**Calculated density of states near the Fermi level and maximum atomic spin moment of indium-doped crystals**

This section reports density of states near the Fermi level and maximum atomic spin moment of 10 indium-doped crystals, computed with PBEsol in VASP.

```
crystal,crystal structure,defect,DOS within 0.4 eV of the Fermi level (states/eV per atom),max. spin moment of an atom (μB)
Co3Sn2S2,R-3m,"In-doped, cell of 28 atoms",0.54,0.248
ZnNi2O4,I4_1/a,"In-doped, cell of 28 atoms",0.52,0.902
MnCo2Si,Heusler,"In-doped, cell of 32 atoms",0.41,2.980
LaMn2Ge2,I4/mmm,"In-doped, cell of 25 atoms",0.73,2.206
NiO,rock salt,"In-doped, cell of 32 atoms",0.79,1.445
Fe3Sn,Fm-3m,"In-doped, cell of 32 atoms",0.90,2.545
HfVO4,Cmmm,"In-doped, cell of 24 atoms",0.34,0.924
YFe2Si2,I4/mmm,"In-doped, cell of 25 atoms",0.88,0.681
CrO2,P4_2/mnm,"In-doped, cell of 24 atoms",0.37,2.103
KLaMoO4,P4/nmm,"In-doped, cell of 28 atoms",0.30,0.961
```

- The density of states near the Fermi level and the maximum atomic spin moment show no consistent trend with respect to each other here.
- At the upper end of the density of states near the Fermi level range is In-doped Fe3Sn with 0.90 states/eV per atom. At the lower end is In-doped KLaMoO4 with 0.30 states/eV per atom.
- The 5 crystals that contain oxygen have a mean density of states near the Fermi level of 0.46 states/eV per atom. For the others the mean is 0.69 states/eV per atom.